Each row holds one of 6 point defects in crystals that contain selenium, with its maximum gap near the Fermi level and maximum atomic spin moment as calculated by HISS in the unnamed code. Before these calculations, we relax all crystal structures with HSE06.

| crystal | crystal structure | defect | max. gap near the Fermi level (eV) | max. spin moment of an atom (μB) |
|---|---|---|---|---|
| ScSiSe3 | – | Tl-doped, sheet, cell of 40 atoms | 1.3 | 0.2 |
| Mg2GaCuSe4 | I-42m | Cl-doped, cell of 40 atoms | 1.3 | 0.3 |
| Ga2SeS2 | I4_1md | Ga vacancy, cell of 39 atoms | 2.2 | 0.4 |
| MgSe | zinc blende | close pair of Mn dopants, cell of 54 atoms | 3.7 | 4.6 |
| Ga2TeSe2 | I4_1md | Sb-doped, cell of 30 atoms | 1.6 | 0.4 |
| BaSc2Se4O12 | P-1 | Bi-doped, cell of 38 atoms | 4.6 | 0.4 |

At 4.6 μB, the maximum atomic spin moment of MgSe (close pair of Mn dopants) is the largest in the table. Tl-doped ScSiSe3 sits at the other end with 0.2 μB. The data show a tendency for the maximum gap near the Fermi level to follow the maximum atomic spin moment, so crystals with a larger maximum atomic spin moment mostly show a larger maximum gap near the Fermi level. Compare MgSe (close pair of Mn dopants) with Bi-doped BaSc2Se4O12: MgSe (close pair of Mn dopants) has a larger maximum atomic spin moment (4.6 μB against 0.4 μB), and still its maximum gap near the Fermi level is smaller (3.7 eV against 4.6 eV).